**Calculated net spin moments per atom of crystals of space group R-3m that contain fluorine**

We calculated the net spin moments per atom of 7 crystals of space group R-3m that contain fluorine. The method was r2SCAN, and the runs were done in VASP 6.6.1. All structures had already been relaxed with PBE+U. The values here were calculated on those structures. The mean atomic mass is not a calculated result. It follows directly from the formula.

| crystal | net moment per atom (μB) | mean atomic mass (u) |
|---|---|---|
| K3Co2NiF9 | 0.534 | 31 |
| Rb2SrCo2F8 | 0.462 | 41 |
| Cs2ZrMn3F12 | 0.278 | 42 |
| Rb2Mn3GeF12 | 0.278 | 35 |
| CrCu5F8 | 0.214 | 37 |
| Cs2HfNi3F12 | 0.111 | 47 |
| Cs2NaCoF6 | 0.000 | 46 |

In the table, K3Co2NiF9 has the largest net spin moment per atom. That value is 0.534 μB. At the other end sits Cs2NaCoF6, with 0.000 μB. Now compare the net spin moment per atom with the mean atomic mass. Crystals whose net spin moment per atom is larger mostly have a lower mean atomic mass. This is a tendency, not a strict rule. Not every pair follows this. For Rb2SrCo2F8, the net spin moment per atom is 0.462 μB, above the 0.278 μB of Rb2Mn3GeF12. But the mean atomic mass of Rb2SrCo2F8 is 41 u, which is higher than the 35 u of Rb2Mn3GeF12. Take the 3 crystals that contain caesium as one group. Their net spin moment per atom averages 0.130 μB. Everything else averages 0.372 μB.